Here are 8 point defects in crystals that contain oxygen. The columns show distance to the site's neighbours, maximum atomic spin moment, change in volume per atom and gap between filled and empty levels. These are calculated values. The method is PBEsol, and the program is VASP.

```
crystal,crystal structure,defect,mean distance to neighbours (Å),max. spin moment of an atom (μB),change in volume (%),gap between filled and empty levels (eV)
ZnCdW2O8,P2,12.5% F,2.2909,0.6,2.6,0.000
MgO,rock salt,"Cu-doped, cell of 54 atoms",2.1300,0.6,0.0,0.000
Ca2Nb2O7,Fd-3m,"Zr-doped, cell of 44 atoms",2.0695,0.2,0.6,0.000
ZnCdO2,P3m1,"Ag-doped, cell of 36 atoms",2.1889,0.3,-0.7,0.000
MgMoO4,P2/c,6.25% P,2.1721,0.4,6.3,0.032
BaSrHf2O6,Cmmm,8.33% N,2.1306,0.5,1.0,0.221
Mg2ZnO3,C2/m,"Au-doped, cell of 36 atoms",2.2787,0.5,2.9,0.320
AlGaO3,Cm,8.33% P,2.1805,0.3,8.4,0.432
```

The change in volume per atom tends to follow the gap between filled and empty levels. Crystals whose gap between filled and empty levels is larger mostly have a change in volume per atom that is larger. BaSrHf2O6 with 8.33% N and ZnCdW2O8 with 12.5% F break this trend. BaSrHf2O6 with 8.33% N has the larger gap between filled and empty levels of the two, 0.221 eV against 0.000 eV. Yet its change in volume per atom is smaller: 1.0 % against 2.6 %.